Work function, density of states near the Fermi level and surface energy for a set of films with (001) faces

Each of the 9 films with (001) faces in the table was calculated with PBEsol using Quantum ESPRESSO, and the columns give their work function, density of states near the Fermi level and surface energy.

```
crystal       crystal structure    film  work function (eV)  DOS within 0.2 eV of the Fermi level (states/eV per atom)  surface energy (J/m²)
LaMg2Ni(001)               Cmcm   4.1 Å               3.263                                                        0.9                  1.055
Ta(001)                   Pm-3n   5.9 Å               3.675                                                        1.8                  2.996
Ti2C(001)                 Fd-3m   8.5 Å               3.863                                                        0.6                  2.162
Mo(001)                     bcc   6.3 Å               3.952                                                        1.3                  3.566
ZrNi(001)                  Cmcm  10.0 Å               3.981                                                        0.9                  2.101
TiSi(001)                  Pnma  12.4 Å               4.127                                                        0.8                  2.716
WMo(001)                 P2_1/m  15.4 Å               4.389                                                        0.7                  3.729
NaNiSe2(001)               C2/c   4.9 Å               4.911                                                        0.7                  0.462
Pd(001)                     fcc  13.6 Å               5.240                                                        2.2                  1.922
```

The density of states near the Fermi level ranges from 0.6 states/eV per atom for Ti2C(001) to 2.2 states/eV per atom for Pd(001). Between the work function and the density of states near the Fermi level there is no clear relation in this table.